Set: 11 crystals of space group R3m. Quantities: formation energy, density and volume per atom. Source: MACE-MPA-0 calculations in MACE. The mean atomic mass is not a calculated result. It follows from the formula.

| crystal | formation energy (eV/atom) | mean atomic mass (u) | density (g/cm³) | volume per atom (Å³) |
|---|---|---|---|---|
| SiSn3 | 0.11 | 96 | 5.13 | 31.079 |
| Zr6GeSnC6 | −0.07 | 58 | 5.46 | 17.627 |
| MnHgSe2 | −0.33 | 103 | 6.02 | 28.502 |
| Al2In3SbAs4 | −0.24 | 82 | 4.84 | 28.156 |
| Hf3GeO8 | −3.02 | 61 | 3.63 | 28.060 |
| CoAgSi2As2 | 0.10 | 62 | 6.03 | 17.120 |
| TiTaAlC | −0.62 | 67 | 7.68 | 14.469 |
| GaIn3N4 | −0.04 | 59 | 6.48 | 15.057 |
| AlIn3Sb3As | −0.16 | 101 | 5.14 | 32.759 |
| Ga4InSb5 | −0.14 | 100 | 5.36 | 31.058 |
| SiGe | 0.01 | 50 | 3.85 | 21.739 |

A larger volume per atom usually goes with a higher mean atomic mass in this table. SiGe goes against this. Its volume per atom is larger than that of TiTaAlC (21.739 Å³ against 14.469 Å³). Yet its mean atomic mass is lower (50 u against 67 u). Mean volume per atom: 30.658 Å³ for the 3 crystals that contain antimony, 21.707 Å³ for the others.

Calculations of this kind do not show whether all of these crystals can be made. Some of them exist only on paper.